**Calculated longitudinal speed of sound and elastic constant C13 for crystals that contain mercury**

The table lists the longitudinal speed of sound and elastic constant C13 of 11 crystals that contain mercury, calculated with SevenNet-0 in SevenNet.

| crystal | longitudinal speed of sound (km/s) | C13 (GPa) |
|---|---|---|
| Hg2SnF6 (P-31m) | 2.213 | 16.2 |
| Li2HgSiTe4 (I-42m) | 2.680 | 19.3 |
| HgCdSe2 (P3m1) | 2.973 | 32.2 |
| Mn2HgTe2Se (P3m1) | 3.163 | 34.5 |
| CdHgS2 (P3m1) | 3.356 | 36.0 |
| Zn5HgSe2S4 (P3m1) | 4.236 | 39.0 |
| Hg2SeS (P-4m2) | 2.789 | 40.2 |
| HgSbSe2 (R-3m) | 2.878 | 40.4 |
| Au2HgSiTe4 (I-42m) | 2.647 | 41.1 |
| Hg2TeSe (P4/mmm) | 2.670 | 48.8 |
| MgHg7O8 (P3m1) | 3.274 | 77.1 |

Knowing the longitudinal speed of sound of a crystal in this table tells little about its elastic constant C13. The longitudinal speed of sound hardly separates Li2HgSiTe4 (2.680 km/s) from Hg2TeSe (2.670 km/s). Their elastic constants C13, 19.3 GPa and 48.8 GPa, are clearly apart. Not all of these crystals are necessarily possible to make, and calculations of this kind cannot decide this. Some exist only on paper.